# Minimum direct gap, ionisation energy and electron affinity of sheets that contain oxygen

Each of the 14 sheets that contain oxygen in the table was calculated with r2SCAN+rVV10 using VASP 6.6.1, and the columns give their minimum direct gap, ionisation energy and electron affinity. Before these calculations, the structures were relaxed with a different method, r2SCAN+D3(BJ).

| crystal | form | minimum direct gap (eV) | ionisation energy (eV) | electron affinity (eV) |
|---|---|---|---|---|
| AlHO2 | 3 layers | 5.144 | 5.9 | 0.768 |
| Tl2O | 4 layers | 1.018 | 4.9 | 3.926 |
| SbPO4 | single layer | 5.123 | 7.0 | 1.986 |
| AgBiCl2O | single layer | 1.452 | 5.0 | 3.633 |
| LaIO | 2 layers | 3.834 | 6.8 | 2.991 |
| Ge3Sb2O9 | single layer | 4.698 | 6.7 | 1.967 |
| SbAsO4 | single layer | 4.287 | 7.0 | 2.719 |
| ZnCdH4O4 | 2 layers | 2.705 | 4.3 | 1.593 |
| Bi2S2O | single layer | 1.143 | 5.1 | 3.969 |
| CdMoTeO6 | single layer | 3.654 | 8.3 | 4.758 |
| SnO | 3 layers | 2.154 | 4.4 | 3.844 |
| As2O3 | single layer | 4.833 | 6.3 | 1.829 |
| LuBiS2O | 2 layers | 0.750 | 4.9 | 4.173 |
| ZrMo2O8 | 2 layers | 3.730 | 9.2 | 5.569 |

Crystals with a larger minimum direct gap tend to have a smaller electron affinity, although the trend is not without exceptions. SbAsO4 and ZnCdH4O4 go against this trend. SbAsO4 has the larger minimum direct gap of the two (4.287 eV against 2.705 eV), yet its electron affinity, 2.719 eV, is larger than that of ZnCdH4O4, 1.593 eV. A further exception is found for ZrMo2O8 and Tl2O. The minimum direct gap of ZrMo2O8 is larger (3.730 eV against 1.018 eV), yet its electron affinity is larger (5.569 eV against 3.926 eV).